Densities of states near the Fermi level of crystals of three elements

Here are the densities of states near the Fermi level of 12 crystals of three elements, as obtained from WC calculations with GPAW 26.7.0. All geometries come from an earlier relaxation with r2SCAN. The mean atomic mass is not a calculated result. It follows directly from the chemical formula.

| crystal | mean atomic mass (u) | DOS within 0.2 eV of the Fermi level (states/eV per atom) |
|---|---|---|
| SrCo2O3 (Cmmm) | 42.25 | 0.94 |
| NbNi6Mo (P-6m2) | 67.63 | 0.70 |
| TiBiO3 (cubic perovskite) | 60.97 | 0.46 |
| CoIrSi2 (Pmn2_1) | 76.83 | 0.40 |
| BaRu2As2 (I4/mmm) | 97.86 | 0.37 |
| Ti2AlC (P6_3/mmc) | 33.68 | 0.36 |
| TiNiSi4 (R-3m) | 36.48 | 0.36 |
| HfPdTe4 (P-3m1) | 132.55 | 0.35 |
| Zn2CdSb2 (P-3m1) | 97.34 | 0.26 |
| SrCd2O3 (Cmmm) | 60.07 | 0.15 |
| PtIrSi2 (Pmn2_1) | 110.87 | 0.13 |
| Sc2CO (R-3m) | 29.48 | 0.08 |

The density of states near the Fermi level ranges from 0.08 states/eV per atom for Sc2CO up to 0.94 states/eV per atom for SrCo2O3. Sorting by density of states near the Fermi level does not put the mean atomic mass in any recognizable order.